## Calculated outward shift of the neighbours and maximum shift of a host atom of sodium vacancies

In this example we computed the outward shift of the neighbours and maximum shift of a host atom of 6 sodium vacancies. Every calculation used LDA and was run in VASP.

```json
[
  {"crystal": "Na3ClO", "crystal structure": "Pm-3m", "defect": "Na vacancy, cell of 34 atoms", "mean outward shift of neighbours (Å)": 0.05, "max. shift of a host atom (Å)": 0.44},
  {"crystal": "Na2FeCoF6", "crystal structure": "C2/m", "defect": "Na vacancy, cell of 29 atoms", "mean outward shift of neighbours (Å)": 0.11, "max. shift of a host atom (Å)": 0.21},
  {"crystal": "NaTaO3", "crystal structure": "P4/mbm", "defect": "Na vacancy, cell of 29 atoms", "mean outward shift of neighbours (Å)": 0.08, "max. shift of a host atom (Å)": 0.13},
  {"crystal": "NaSnP", "crystal structure": "P6_3mc", "defect": "Na vacancy, cell of 23 atoms", "mean outward shift of neighbours (Å)": 0.03, "max. shift of a host atom (Å)": 0.07},
  {"crystal": "NaAgSe", "crystal structure": "P4/nmm", "defect": "Na vacancy, cell of 23 atoms", "mean outward shift of neighbours (Å)": -0.01, "max. shift of a host atom (Å)": 0.06},
  {"crystal": "NaIO4", "crystal structure": "I4_1/a", "defect": "Na vacancy, cell of 23 atoms", "mean outward shift of neighbours (Å)": 0.02, "max. shift of a host atom (Å)": 0.06}
]
```

When we sorted the crystals by outward shift of the neighbours, the maximum shift of a host atom mostly rose along with it: where the outward shift of the neighbours was larger, the maximum shift of a host atom was usually larger too. Not all crystals followed this. Compared with the Na vacancy in Na3ClO, the Na vacancy in Na2FeCoF6 had a larger outward shift of the neighbours, 0.11 Å against 0.05 Å, and still a smaller maximum shift of a host atom, 0.21 Å against 0.44 Å.